**Table: minimum direct gaps of crystals of space group Pbam**

This entry records the minimum direct gaps of 14 crystals of space group Pbam. The values came from HSE06@PBE calculations run in GPAW. Structures used here came from an earlier relaxation with PBEsol. Mean atomic mass was not a result of the runs. It was worked out from each formula.

```
crystal       mean atomic mass (u)  minimum direct gap (eV)
Al4Bi2O9                      44.7                    3.987
Cs2HgTe2                     144.3                    2.559
Cs2HgSe2                     124.9                    2.841
Cd2SnO4                       58.2                    2.034
Mg2SiO4                       20.1                    6.474
Nb2O5                         38.0                    4.426
Mg2SnO4                       33.0                    4.659
Al2Ga2Bi2S9                   60.0                    2.257
Ca2SnO4                       37.6                    4.543
Na2MgCl4                      30.3                    6.411
K4PbI6                       102.3                    3.878
Cd2SiO4                       45.3                    2.617
BaTa2O6                       66.1                    5.310
Al2Ga2Bi2Se9                  88.1                    1.325
```

The largest minimum direct gap in the table was found for Mg2SiO4, at 6.474 eV. The smallest minimum direct gap was that of Al2Ga2Bi2Se9, at 1.325 eV. Crystals with a larger minimum direct gap mostly had a lower mean atomic mass. One case ran the other way: Cs2HgSe2, with the larger minimum direct gap (2.841 eV against 2.034 eV for Cd2SnO4), had a mean atomic mass of 124.9 u, higher than the 58.2 u of Cd2SnO4. Averaged over the 3 crystals that contain magnesium, the minimum direct gap was 5.848 eV, against 3.252 eV for the rest.